## Computed maximum zone-centre phonon frequency without LO shift, minimum optical phonon frequency and mean nearest-neighbour distance of selected crystals that contain germanium

Listed here are 16 crystals that contain germanium together with their maximum zone-centre phonon frequency without LO shift, minimum optical phonon frequency and mean nearest-neighbour distance. The values come from Tersoff calculations run in LAMMPS 22 Jul 2025. The mean atomic mass is not a result of the calculations. It follows directly from the formula.

| crystal | structure | max. phonon at Γ, no LO shift (cm⁻¹) | min. optical phonon at Γ (cm⁻¹) | mean atomic mass (u) | mean nearest-neighbour distance (Å) |
|---|---|---|---|---|---|
| Si9Ge | I-4 | 531.6 | 191.41 | 33 | 2.3566 |
| SiGe7 | P-43m | 411.3 | 156.72 | 67 | 2.4246 |
| SiGe2 | C2/m | 497.9 | 141.97 | 58 | 2.3871 |
| Si7Ge | P-4m2 | 528.7 | 135.04 | 34 | 2.3592 |
| SiGe | Ama2 | 497.3 | 125.69 | 50 | 2.3794 |
| Si5Ge3 | Amm2 | 515.6 | 123.81 | 45 | 2.3729 |
| Si3Ge | Pmc2_1 | 523.2 | 120.91 | 39 | 2.3647 |
| Si9Ge | Imm2 | 532.2 | 113.86 | 33 | 2.3557 |
| SiGe11 | Cm | 421.0 | 109.15 | 69 | 2.4324 |
| SiGe3 | P2_1/m | 493.5 | 108.05 | 61 | 2.4103 |
| Si2Ge | P3m1 | 512.9 | 106.54 | 43 | 2.3745 |
| Si7Ge3 | Imm2 | 524.7 | 101.87 | 41 | 2.3700 |
| SiGe | P6_3/mmc | 502.2 | 76.73 | 50 | 2.3758 |
| SiGe3 | R-3m | 498.2 | 76.30 | 61 | 2.4167 |
| SiGe3 | P6_3mc | 427.1 | 73.74 | 61 | 2.4122 |
| SiGe5 | P-3m1 | 427.3 | 53.85 | 65 | 2.4227 |

Of all entries, Si9Ge (Imm2) shows the smallest mean nearest-neighbour distance, 2.3557 Å, while SiGe11 shows the largest, 2.4324 Å. In most cases, a crystal whose mean atomic mass is higher also has a larger mean nearest-neighbour distance. For Si5Ge3 and Si2Ge, the relation is reversed. The mean atomic mass of Si5Ge3 is higher (45 u against 43 u), but its mean nearest-neighbour distance is smaller (2.3729 Å against 2.3745 Å).